## Maximum lasting d-shell moment and maximum instantaneous d-shell moment calculated for crystals of two elements

For 10 crystals of two elements we have calculated the maximum lasting d-shell moment and maximum instantaneous d-shell moment with PBEsol+DMFT, using w2dynamics, and the results are collected in the following table. A word on the structures: they were relaxed with r2SCAN+D3(BJ) before the calculations reported here. The DMFT results are for the paramagnetic state at 600 K. Unlike the other columns, the mean atomic mass is not calculated but follows from the formula alone.

<table>
<tr><th>crystal</th><th>structure</th><th>max. lasting moment of a d shell (μB)</th><th>max. instantaneous moment of a d shell (μB)</th><th>mean atomic mass (u)</th></tr>
<tr><td>V2O5</td><td>P2_1/m</td><td>0.061</td><td>1.46</td><td>25.98</td></tr>
<tr><td>NiO2</td><td>P6_3mc</td><td>0.000</td><td>1.20</td><td>30.23</td></tr>
<tr><td>NbF4</td><td>I4/mmm</td><td>0.944</td><td>1.35</td><td>33.78</td></tr>
<tr><td>TiS5</td><td>Cmcm</td><td>0.000</td><td>1.49</td><td>34.69</td></tr>
<tr><td>TiS3</td><td>P2_1/m</td><td>0.019</td><td>1.48</td><td>36.01</td></tr>
<tr><td>NbO2</td><td>R3m</td><td>0.308</td><td>1.49</td><td>41.63</td></tr>
<tr><td>PdO2</td><td>CdI2 type</td><td>0.029</td><td>1.12</td><td>46.14</td></tr>
<tr><td>TiSe3</td><td>P2_1/m</td><td>0.000</td><td>1.51</td><td>71.20</td></tr>
<tr><td>TiTe2</td><td>P6_3/mmc</td><td>0.107</td><td>1.52</td><td>101.02</td></tr>
<tr><td>MoTe2</td><td>P2_1/m</td><td>0.090</td><td>1.76</td><td>117.05</td></tr>
</table>

Between the mean atomic mass and the maximum lasting d-shell moment no clear relation can be seen in this table.